**Computed elastic constant C13, basal-plane thermal expansion coefficient at 300 K and longitudinal speed of sound of crystals of space group P3m1**

Here you will find calculated values of the elastic constant C13, basal-plane thermal expansion coefficient at 300 K and longitudinal speed of sound for 14 crystals of space group P3m1. The calculations were done with PET-OMAD-S in UPET 0.3.1.

```
crystal,C13 (GPa),basal-plane thermal expansion coefficient at 300 K (×10⁻⁶/K),longitudinal speed of sound (km/s)
Si5Sn,42.7,2,6.244
Ga2BAs3,42.1,6,5.160
BaGaGeH,26.2,8,3.903
GaIn2P3,39.0,3,4.964
GaInN2,89.2,5,6.032
Zn2CdTeSe2,33.8,6,3.779
Ga2BSb3,35.0,8,4.197
ZnCdSe2,38.3,11,3.839
Al4Sb3As,26.7,7,4.744
ZnCdO2,92.5,3,4.907
Si2Ge,40.8,3,6.477
TiAlCu,70.2,25,5.380
AlB2SbP2,55.5,6,6.938
CaGaSnH,28.4,17,4.032
```

There is a tendency, with some exceptions, for the longitudinal speed of sound to be higher in crystals where the elastic constant C13 is higher. Not every pair follows the trend. ZnCdO2, whose elastic constant C13 is higher than that of Si2Ge (92.5 GPa versus 40.8 GPa), has a longitudinal speed of sound of 4.907 km/s, which is lower than the 6.477 km/s found for Si2Ge. The highest longitudinal speed of sound in the table belongs to AlB2SbP2, at 6.938 km/s. The lowest belongs to Zn2CdTeSe2, at 3.779 km/s.